This table collects calculated density of states near the Fermi level and maximum atomic spin moment for 18 crystals of four elements. The calculations were carried out in SIESTA with AM05. All structures had first been relaxed with PBE, and these relaxed structures were then used for the calculations.

| crystal | DOS within 0.2 eV of the Fermi level (states/eV per atom) | max. spin moment of an atom (μB) |
|---|---|---|
| NiAu2Pd2Pt3 (Fmm2) | 1.442 | 0.8 |
| CoNiPdPt (Cmmm) | 1.274 | 1.9 |
| Co3Pd3Si2Ge (P-6) | 0.968 | 0.6 |
| CrRuCN (R3m) | 0.807 | 1.8 |
| MnFeNi5Pd (Amm2) | 0.745 | 3.3 |
| Cs2MoBr3Cl3 (R3m) | 0.739 | 1.7 |
| VCrCN (R3m) | 0.733 | 1.7 |
| K2MoBr3Cl3 (R3m) | 0.622 | 1.7 |
| BaCaRu2O6 (Amm2) | 0.571 | 1.1 |
| NbCrMo2N4 (P2/m) | 0.549 | 0.0 |
| BaSrRu2O6 (Imm2) | 0.532 | 1.2 |
| La2AlRuO6 (I4/m) | 0.457 | 0.7 |
| CrMoCN (R3m) | 0.407 | 1.4 |
| Mg2ZnCuO4 (P4mm) | 0.400 | 0.0 |
| CrBiPO (P4/nmm) | 0.383 | 2.1 |
| CdCuSn2O6 (R3) | 0.363 | 0.6 |
| CrWCN (R3m) | 0.275 | 1.2 |
| CaFe2PbO6 (P4/mmm) | 0.223 | 2.9 |

In this table there is no clear relationship between the density of states near the Fermi level and the maximum atomic spin moment. MnFeNi5Pd (density of states near the Fermi level 0.745 states/eV per atom) and Cs2MoBr3Cl3 (density of states near the Fermi level 0.739 states/eV per atom) are nearly identical in density of states near the Fermi level but not in maximum atomic spin moment, which is 3.3 μB and 1.7 μB respectively.